For 8 crystals that contain antimony, I calculated the formation energy, density, volume per atom and minimum optical phonon frequency with r2SCAN+D3(BJ) in the unnamed code, and the results are in the table below.

| crystal | formation energy (eV/atom) | density (g/cm³) | volume per atom (Å³) | min. optical phonon at Γ (cm⁻¹) |
|---|---|---|---|---|
| Ba2LuSbO6 (Fm-3m) | -3.019 | 7.6 | 14.499 | 69 |
| In4BiSb3 (I4mm) | -0.025 | 7.3 | 29.337 | 34 |
| Bi2Sb2S3 (R-3m) | -0.339 | 6.5 | 27.627 | 27 |
| SbBr3O (C2/m) | -0.835 | 5.0 | 25.223 | -49 |
| Ba2LaSbO6 (Fm-3m) | -2.908 | 6.5 | 16.134 | -113 |
| MgSb2O6 (C2/m) | -1.784 | 5.5 | 12.171 | -54 |
| Ba2YSbO6 (Fm-3m) | -3.017 | 6.5 | 14.863 | 21 |
| LuSbO4 (I4_1/a) | -2.595 | 8.3 | 11.968 | 62 |

Where the minimum optical phonon frequency is higher, the density tends to be higher too. SbBr3O doesn't follow this. Its minimum optical phonon frequency is higher than that of Ba2LaSbO6 (-49 cm⁻¹ against -113 cm⁻¹), yet its density, 5.0 g/cm³, is lower than the 6.5 g/cm³ of Ba2LaSbO6. Looking at minimum optical phonon frequency, Ba2LuSbO6 comes out highest at 69 cm⁻¹ and Ba2LaSbO6 lowest at -113 cm⁻¹.

About the phonon table: frequencies shown with a minus sign are imaginary, so the structure they belong to is not stable as given.